## Films that contain yttrium: band gap and ionisation energy

Calculated values of band gap and ionisation energy are tabulated for 7 films that contain yttrium. The method is PBE and the program SIESTA 5.4.2. Structural relaxation had been carried out beforehand with PBEsol.

| crystal | crystal structure | film | band gap (eV) | ionisation energy (eV) |
|---|---|---|---|---|
| Y2Sc2InN5(110) | I4mm | 4.7 Å | 0.67 | 2.9 |
| YAl2InN4(11-20) | R3m | 4.7 Å | 1.03 | 4.1 |
| YNbO4(001) | P2/c | 5.3 Å | 4.09 | 7.0 |
| YAlInN3(11-20) | P3m1 | 9.7 Å | 0.53 | 3.5 |
| La3YO6(010) | Cm | 5.8 Å | 3.10 | 3.6 |
| Y3Si2I(11-20) | P-3m1 | 4.1 Å | 0.42 | 3.4 |
| YScN2(010) | C2/m | 8.3 Å | 0.30 | 2.5 |

Where the band gap is larger, the ionisation energy is mostly higher too. The tendency does not hold for Y2Sc2InN5(110) and YAlInN3(11-20). Although Y2Sc2InN5(110) has the larger band gap of the two (0.67 eV, 0.53 eV), its ionisation energy of 2.9 eV is lower than the 3.5 eV of YAlInN3(11-20).

Splitting the table, the 4 crystals that contain nitrogen average 0.63 eV in band gap, while the others average 2.54 eV. The band gap ranges from 0.30 eV for YScN2(010) to 4.09 eV for YNbO4(001).